# Crystals that contain aluminium: band gaps

The table holds calculated band gaps. It covers 14 crystals that contain aluminium. The method is PBE0@PBE, and the program is GPAW. The structures used here come from an earlier relaxation with PBE. The mean atomic mass follows directly from the formula of each crystal.

```
crystal,mean atomic mass (u),band gap (eV)
Al3Ga2BP6 (P3m1),35,2.089
Al2S3 (P6_1),30,4.827
Al3SbP2 (Cc),44,2.490
Y4AlInN6 (Pmmm),48,2.818
NbAlO4 (C2/m),31,6.244
AlGa2P3 (Cmc2_1),43,3.022
LiAlO2 (R-3m),16,8.731
AlGa2Sb3 (I-4m2),89,1.297
Rb2Al2SO3 (R-3m),38,5.020
AlGa4As5 (Cm),68,1.675
Al5GaInAs7 (Cm),60,2.396
AlGaInAs3 (Imm2),73,1.615
Al2GaAs2P (I-4m2),51,2.679
Al3Ga2As5 (Imm2),60,2.378
```

Where the band gap is larger, the mean atomic mass is usually lower. Compare Y4AlInN6 with Al3Ga2BP6. The band gap of Y4AlInN6, 2.818 eV, is larger than the 2.089 eV of Al3Ga2BP6. The mean atomic mass of Y4AlInN6, 48 u, is higher than the 35 u of Al3Ga2BP6. This goes against the tendency. The band gap ranges from 1.297 eV for AlGa2Sb3 to 8.731 eV for LiAlO2. Whether all of these crystals can be made is not shown by these calculations. Some have never been made.